# Calculated mean nearest-neighbour distance and formation energy of crystals that contain oxygen

The entries of the following table give the mean nearest-neighbour distance and formation energy of 12 crystals that contain oxygen, as computed with optB88-vdW in SIESTA.

| crystal | structure | mean nearest-neighbour distance (Å) | formation energy (eV/atom) |
|---|---|---|---|
| SiGeO4 | P-3m1 | 1.6734 | -1.962 |
| Ta2O5 | Pmmn | 1.9228 | -3.149 |
| BeAg4O6 | R-3m | 1.9722 | -0.555 |
| Na2WO4 | spinel | 1.9761 | -2.470 |
| LaAlO3 | I4/mcm | 2.0483 | -3.668 |
| KLiTaNbO6 | C2 | 2.0587 | -2.891 |
| Ag2O | Pn-3m | 2.0834 | -0.197 |
| Sr2NbGaO6 | Fm-3m | 2.1557 | -3.053 |
| Na5Au3O4 | I4/mmm | 2.1805 | -1.090 |
| SrSnO3 | cubic perovskite | 2.2325 | -2.528 |
| CaO | rock salt | 2.4085 | -3.454 |
| BaO | NiAs type | 2.7548 | -2.989 |

Within this set, the mean nearest-neighbour distance of a crystal gives little indication of its formation energy. The mean nearest-neighbour distance ranges from 1.6734 Å for SiGeO4 to 2.7548 Å for BaO. Although the mean nearest-neighbour distance of LaAlO3 (2.0483 Å) is close to that of Ag2O (2.0834 Å), the formation energy is -3.668 eV/atom for the one and -0.197 eV/atom for the other.